### Table of density of states near the Fermi level and maximum shift of a host atom for point defects in crystals that contain molybdenum

This table collects calculated density of states near the Fermi level and maximum shift of a host atom for 14 point defects in crystals that contain molybdenum. The method throughout is PBE, and the program is the unnamed code.

```
crystal    crystal structure                                                                                 defect  DOS within 0.4 eV of the Fermi level (states/eV per atom)  max. shift of a host atom (Å)
Ru6WMo                  Amm2  Ru vacancy (site 1 of 4), −4.5% biaxial strain in the (11-20) plane, cell of 31 atoms                                                       0.91                          0.176
NbMo                    Cmmm                                                           Nb vacancy, cell of 31 atoms                                                       0.78                          0.096
FeCo2MoP2              P-62m                                                       N interstitial, cell of 37 atoms                                                       0.77                          0.870
CuAg2Mo2                I4mm                                                           Cu vacancy, cell of 24 atoms                                                       0.74                          0.074
WMo                     Imma                                                            W vacancy, cell of 35 atoms                                                       0.56                          0.030
W3Mo                    Cmmm                                                       C interstitial, cell of 37 atoms                                                       0.55                          0.364
MoN                   P6_3mc                                              N vacancy (site 2 of 2), cell of 31 atoms                                                       0.45                          0.094
WMoC                   I-4m2                                                       H interstitial, cell of 31 atoms                                                       0.42                          0.044
MoP                  WC type                                                           Mo vacancy, cell of 35 atoms                                                       0.42                          0.054
NbMoN2                  Pmm2                                    N vacancy (next to 2 Mo and 4 Nb), cell of 31 atoms                                                       0.41                          0.028
TaMoN2                 P-3m1                                      Ta-on-Mo antisite (site 1 of 2), cell of 32 atoms                                                       0.41                          0.023
W3Mo5N8                   Cm                                       W-on-Mo antisite (site 3 of 3), cell of 32 atoms                                                       0.40                          0.021
WMoN2               P6_3/mmc                 W vacancy, +0.75% biaxial strain in the (0001) plane, cell of 31 atoms                                                       0.40                          0.113
TaW2MoN4                P3m1                                       Mo-on-W antisite (site 1 of 2), cell of 32 atoms                                                       0.36                          0.018
```

As a rule, crystals with a higher density of states near the Fermi level also have a larger maximum shift of a host atom, though the tendency is not strict. One exception is the W vacancy in WMo. Its density of states near the Fermi level is higher than that of the W vacancy in WMoN2 (0.56 states/eV per atom against 0.40 states/eV per atom), yet its maximum shift of a host atom is smaller (0.030 Å against 0.113 Å). The Nb vacancy in NbMo and the C interstitial in W3Mo likewise go against the tendency. Of the two, the Nb vacancy in NbMo has the higher density of states near the Fermi level (0.78 states/eV per atom, compared with 0.55 states/eV per atom for the C interstitial in W3Mo), and still its maximum shift of a host atom of 0.096 Å is smaller than the 0.364 Å of the C interstitial in W3Mo. The largest maximum shift of a host atom in the table belongs to the N interstitial in FeCo2MoP2 (0.870 Å). The smallest maximum shift of a host atom belongs to the Mo-on-W antisite in TaW2MoN4 (0.018 Å). Although the density of states near the Fermi level of the Nb vacancy in NbMo (0.78 states/eV per atom) is close to that of the N interstitial in FeCo2MoP2 (0.77 states/eV per atom), their maximum shifts of a host atom are well apart, at 0.096 Å and 0.870 Å.